### Crystals of space group I4/mmm compared by mean nearest-neighbour distance and formation energy

The table below lists the mean nearest-neighbour distance and formation energy of 15 crystals of space group I4/mmm, all calculated with MACE-MPA-0 in MACE.

| crystal | mean nearest-neighbour distance (Å) | formation energy (eV/atom) |
|---|---|---|
| Sc2Al2As3N | 2.34 | −0.7933 |
| FeNi4Pt3 | 2.62 | −0.1139 |
| LuMn2Si2 | 2.48 | −0.6583 |
| Y2PdO4 | 2.16 | −2.6967 |
| AlPd8 | 2.74 | −0.3019 |
| Fe2Pt | 2.53 | −0.1153 |
| Sr3Hf2O7 | 2.20 | −3.4194 |
| Na2Sn5Bi | 3.36 | −0.1173 |
| CsW2P2 | 2.72 | −0.1797 |
| ErNi2B2C | 1.85 | −0.5443 |
| GdPt2Si2 | 2.57 | −1.0424 |
| LaNi2Si2 | 2.52 | −0.7855 |
| Ga2Pd5Pt | 2.79 | −0.4639 |
| SrMnPb2 | 3.11 | −0.0231 |
| GeSn3Se4 | 2.94 | −0.3627 |

- No crystal in the table exceeds SrMnPb2 in formation energy (−0.0231 eV/atom), and none falls below Sr3Hf2O7 (−3.4194 eV/atom).
- In most cases, the crystal with the higher formation energy also has the larger mean nearest-neighbour distance.
- A counterexample is found in Fe2Pt and Ga2Pd5Pt: −0.1153 eV/atom against −0.4639 eV/atom in formation energy, so Fe2Pt has the higher formation energy, but 2.53 Å against 2.79 Å in mean nearest-neighbour distance, so its mean nearest-neighbour distance is smaller.